### Volume per atom and density of elemental crystals

The table below gathers 7 elemental crystals and gives their volume per atom and density, all calculated with PBE in ABACUS 3.10.1.

```
crystal  structure  volume per atom (Å³)  density (g/cm³)
Bi            C2/m                 34.34             10.1
Pb             fcc                 32.30             10.7
Ru             hcp                 13.78             12.2
Pt             hcp                 15.72             20.6
Hf             bcc                 22.27             13.3
Re             hcp                 14.95             20.7
K              bcc                 73.85              0.9
```

At one end of the range stands K, whose volume per atom of 73.85 Å³ is the largest here. At the other end is Ru, with 13.78 Å³. Broadly speaking, a higher density goes hand in hand with a smaller volume per atom in this table.

Not every crystal follows suit. Although Pt exceeds Ru in density, with 20.6 g/cm³ against 12.2 g/cm³, its volume per atom of 15.72 Å³ is larger than that of Ru, which is 13.78 Å³. The atoms of Pt occupy more space than those of Ru, yet Pt comes out denser. This is entirely down to the heavier atoms of Pt, which have a mean mass of 195.1 u as opposed to 101.1 u for Ru.